Computed shear modulus, mean nearest-neighbour distance and density across crystals that contain aluminium

We report the shear modulus, mean nearest-neighbour distance and density of 12 crystals that contain aluminium. The values were obtained from SevenNet-l3i5 calculations in SevenNet. Calculations of this kind do not show whether all of these crystals can be made. Some of them exist only on paper.

| crystal | shear modulus (GPa) | mean nearest-neighbour distance (Å) | density (g/cm³) |
|---|---|---|---|
| ZnAl6SnN8 (Pm) | 95.4 | 1.9131 | 4.16 |
| Ca3Al2GaSb (Imm2) | 17.9 | 2.8727 | 3.21 |
| Al3SbAs2 (C222_1) | 26.0 | 2.5429 | 3.74 |
| Al6AsP5 (P31m) | 39.2 | 2.3859 | 2.55 |
| GdAlGa2O6 (Cm) | 51.7 | 1.8859 | 5.66 |
| TaMnAlIr (F-43m) | 20.6 | 2.6579 | 13.07 |
| La2YAlO6 (Pm) | 27.5 | 2.0531 | 4.72 |
| AlGaInN3 (P3m1) | 74.2 | 1.9617 | 5.50 |
| Al5NiCu (Cm) | 35.2 | 2.5346 | 4.21 |
| AlAgPtRu2 (I4mm) | 35.6 | 2.6564 | 11.73 |
| ScAlGaInS6 (R3) | 28.7 | 2.4573 | 3.72 |
| AlGa3TeSeS2 (P1) | 12.2 | 2.3923 | 3.91 |

ZnAl6SnN8 shows the highest shear modulus, 95.4 GPa. At the other end, AlGa3TeSeS2 has the lowest shear modulus, 12.2 GPa. Crystals with a larger mean nearest-neighbour distance tend to have a lower shear modulus. The tendency does not hold for AlAgPtRu2 and AlGa3TeSeS2. Although AlAgPtRu2 has a larger mean nearest-neighbour distance, 2.6564 Å compared with 2.3923 Å, its shear modulus of 35.6 GPa is higher than the 12.2 GPa of AlGa3TeSeS2. The comparison of Al5NiCu with La2YAlO6 also departs from the tendency. The mean nearest-neighbour distance is 2.5346 Å for Al5NiCu and 2.0531 Å for La2YAlO6, so it is larger for Al5NiCu. The shear modulus of Al5NiCu, 35.2 GPa, is nonetheless higher than the 27.5 GPa obtained for La2YAlO6. ZnAl6SnN8 and GdAlGa2O6 have nearly the same mean nearest-neighbour distance, 1.9131 Å and 1.8859 Å, but their shear modulus differs clearly, 95.4 GPa against 51.7 GPa.